**Calculated lattice parameter c and density of crystals of the CdI2 type**

Calculations with r2SCAN+rVV10 in VASP 6.6.1 gave the lattice parameter c and density of the 8 crystals of the CdI2 type in this table.

| crystal | c (Å) | density (g/cm³) |
|---|---|---|
| SnCl2 | 5.6907 | 3.56 |
| MoS2 | 5.9734 | 4.95 |
| PbBr2 | 6.2898 | 5.77 |
| NiSe2 | 4.9897 | 6.62 |
| PdSe2 | 4.9057 | 7.34 |
| PtSe2 | 5.2797 | 9.19 |
| NbMo2 | 2.7887 | 9.63 |
| PtO2 | 4.0139 | 11.04 |

As a tendency, the lattice parameter c is smaller where the density is higher. An exception: PbBr2 has a higher density than SnCl2 (5.77 g/cm³ against 3.56 g/cm³), and still its lattice parameter c of 6.2898 Å is larger than that of SnCl2, 5.6907 Å. The density ranges from 3.56 g/cm³ for SnCl2 to 11.04 g/cm³ for PtO2. The density grows at every step along NiSe2 6.62 g/cm³, PdSe2 7.34 g/cm³, PtSe2 9.19 g/cm³, where one element moves down its group.